We calculated the transverse speed of sound and shear modulus of 9 crystals that contain sodium with r2SCAN+D3(BJ), using the unnamed code, and collect the values below. The mean atomic mass is not a result of the calculations. It follows directly from the formula.

| crystal | structure | mean atomic mass (u) | transverse speed of sound (km/s) | shear modulus (GPa) |
|---|---|---|---|---|
| Na6CdI8 | Fm-3m | 84.4 | 1.56 | 9.96 |
| Na6CdBr8 | Fm-3m | 59.3 | 1.87 | 12.74 |
| NaTaO3 | R-3 | 50.4 | 2.66 | 46.89 |
| Na2TaNbO6 | R3 | 41.6 | 2.90 | 46.22 |
| Na7LiSe4 | P-43m | 40.3 | 2.46 | 16.57 |
| NaScZn4N4 | P2/m | 38.5 | 3.92 | 88.14 |
| Na3Li5Se4 | P-43m | 35.0 | 2.36 | 15.73 |
| NaNbO3 | R-3 | 32.8 | 3.24 | 45.40 |
| KNa2Cl3 | Immm | 31.9 | 2.56 | 14.20 |

The shear modulus and the transverse speed of sound tend to move together. Where the shear modulus is higher, the transverse speed of sound is mostly higher too. An exception appears between NaTaO3 (shear modulus 46.89 GPa, transverse speed of sound 2.66 km/s) and NaNbO3 (shear modulus 45.40 GPa, transverse speed of sound 3.24 km/s). The shear modulus is higher for NaTaO3, but its transverse speed of sound is lower. The transverse speed of sound spans from 1.56 km/s for Na6CdI8 to 3.92 km/s for NaScZn4N4.